Crystals of space group P3m1: Debye temperature, Young's modulus and formation energy

Below are 10 crystals of space group P3m1 with their Debye temperature, Young's modulus and formation energy, all calculated with PBEsol using the unnamed plane-wave code.

| crystal | elastic Debye temperature (K) | Young's modulus (GPa) | formation energy (eV/atom) |
|---|---|---|---|
| Cu2AgIr | 317.43 | 180.40 | 0.1814 |
| TaWGe | 277.37 | 173.84 | 0.2620 |
| Pt2RhIr | 323.79 | 293.82 | 0.0326 |
| In4SbAs2P | 226.32 | 62.17 | -0.1310 |
| HfTa3Al2C2 | 453.26 | 314.78 | -0.6294 |
| ZrZnN2 | 533.35 | 224.31 | -1.0202 |
| Ga2AsP | 377.68 | 119.28 | -0.3446 |
| Si7Sn5 | 313.36 | 84.51 | 0.1748 |
| Ti2Al9Ni2Cu2 | 517.86 | 160.82 | -0.2831 |
| HfCdN2 | 352.80 | 166.79 | -0.8505 |

Where the Debye temperature is higher, the formation energy tends to be lower. An exception: Cu2AgIr has a higher Debye temperature than In4SbAs2P (317.43 K against 226.32 K), and still its formation energy of 0.1814 eV/atom is higher than that of In4SbAs2P, -0.1310 eV/atom.